Table of outward shift of the neighbours and maximum shift of a host atom for point defects in crystals that contain bismuth

This memo covers 10 point defects in crystals that contain bismuth. For each one the table gives the outward shift of the neighbours and maximum shift of a host atom, calculated with PBE+D3(BJ) in VASP 6.6.1.

| crystal | crystal structure | defect | mean outward shift of neighbours (Å) | max. shift of a host atom (Å) |
|---|---|---|---|---|
| Cu3BiSe2ClO8 | Pmmn | Cu vacancy (site 1 of 2), cell of 29 atoms | 0.2 | 0.822 |
| BiI | C2/m | I vacancy (site 1 of 2), cell of 23 atoms | -0.4 | 0.487 |
| Bi2Sb2Te5S | C2/m | Te vacancy (next to 4 Bi and 2 Sb), cell of 29 atoms | -0.2 | 0.289 |
| BiSb3Se6 | R3m | Sb vacancy (site 2 of 3), cell of 29 atoms | 0.0 | 0.268 |
| NaBiAsBr | R3m | As vacancy, cell of 27 atoms | -0.1 | 0.238 |
| BiSbSe2 | P3m1 | Se vacancy (site 4 of 6), cell of 35 atoms | -0.2 | 0.223 |
| PdBi2 | I4/mmm | Bi-on-Pd antisite, cell of 27 atoms | 0.2 | 0.209 |
| BiSb3Te5Se | R3m | Te vacancy (site 1 of 5), cell of 29 atoms | -0.2 | 0.159 |
| Bi6TeSe5 | P3m1 | Se vacancy (site 5 of 5), cell of 35 atoms | -0.1 | 0.138 |
| Bi2SbTe3 | P3m1 | Te-on-Sb antisite (3-fold site), cell of 36 atoms | 0.1 | 0.125 |

There is no consistent pattern linking maximum shift of a host atom to outward shift of the neighbours among these entries.